Minimum direct gaps for a set of crystals that contain sulfur

Calculated minimum direct gaps are given for 20 crystals that contain sulfur. The calculations used HSE06 and were run in PySCF 2.15.1. The crystal structures had been relaxed with PBEsol before these calculations. The column of mean atomic mass is included for reference and is determined by composition alone.

```
crystal           mean atomic mass (u)  minimum direct gap (eV)
BaS3 (P-42_1m)                      58                    2.419
Cd2HgS3 (I-4m2)                     87                    1.238
ZnHgS2 (P6_3mc)                     83                    1.202
SiGeS4 (I-4)                        38                    3.650
CdS (NiAs type)                     72                    1.442
CdHgS2 (P3m1)                       94                    0.885
SnS (Pnma)                          75                    1.288
Zn4TeSe2S (Pmm2)                    72                    1.754
ZnS (P6_3mc)                        49                    3.194
VCu3S4 (P-43m)                      46                    2.491
CdS (wurtzite)                      72                    1.958
BaPbS2 (R-3m)                      102                    2.450
Ge3TeSeS (Cm)                       76                    0.651
Cu4SO (P-43m)                       50                    1.976
AlCuS2 (I-42d)                      39                    2.820
NbAg3S4 (P-43m)                     68                    2.822
Zn4Se3S (P-4m2)                     66                    2.326
Cd4Te2SeS (P3m1)                   102                    0.731
Ge2TeS (Cm)                         76                    0.835
Cd3HgSeS3 (Pm)                      89                    1.121
```

In general, the mean atomic mass is lower where the minimum direct gap is larger. The relation is a tendency, not a rule. The tendency does not hold for BaPbS2 compared with SnS. With a larger minimum direct gap (2.450 eV, against 1.288 eV for SnS), BaPbS2 has a higher mean atomic mass, 102 u against 75 u. A further exception is Cd3HgSeS3. Its minimum direct gap is larger than that of Ge3TeSeS (1.121 eV against 0.651 eV), yet its mean atomic mass is higher (89 u against 76 u). BaS3 and BaPbS2 have nearly the same minimum direct gap (2.419 eV and 2.450 eV) but clearly different mean atomic masses (58 u and 102 u).

It is not shown here that all of these crystals are obtainable. Several may exist only on paper.